## Crystals that contain rhodium: density and volume per atom

The density and volume per atom given here for 9 crystals that contain rhodium are computed values. They come from r2SCAN calculations carried out with VASP 6.6.1. Unlike the other columns, the mean atomic mass is not computed. It is fixed by the composition.

```
crystal	structure	mean atomic mass (u)	density (g/cm³)	volume per atom (Å³)
RhRu	P-3m1	101.99	12.4	13.679
RhSbO4	I4_1md	48.11	7.1	11.187
In6Rh	P4/mmm	113.12	7.8	23.954
Ti4Al7Rh	Pmmm	40.27	4.3	15.450
Rh2Sn	Pnma	108.18	11.4	15.781
LiGa2Rh	Heusler	62.32	7.6	13.551
RhIrW2	Pmma	165.70	18.6	14.828
Ni3RhRu	Cm	76.01	10.7	11.784
RhO2	rutile	44.97	7.2	10.399
```

In this table, mean atomic mass and density mostly rise together. A few crystals may depart from this. Compare In6Rh with RhRu. The mean atomic mass is 113.12 u for In6Rh and 101.99 u for RhRu. The density, however, is 7.8 g/cm³ for In6Rh and 12.4 g/cm³ for RhRu, so that of In6Rh is lower.

In6Rh has heavier atoms than RhRu but is still the less dense crystal. This follows entirely from the room its atoms take up. The volume per atom of In6Rh is 23.954 Å³, while that of RhRu is 13.679 Å³. The density of RhIrW2 is the highest in this set, at 18.6 g/cm³. At the other end, Ti4Al7Rh has a density of 4.3 g/cm³.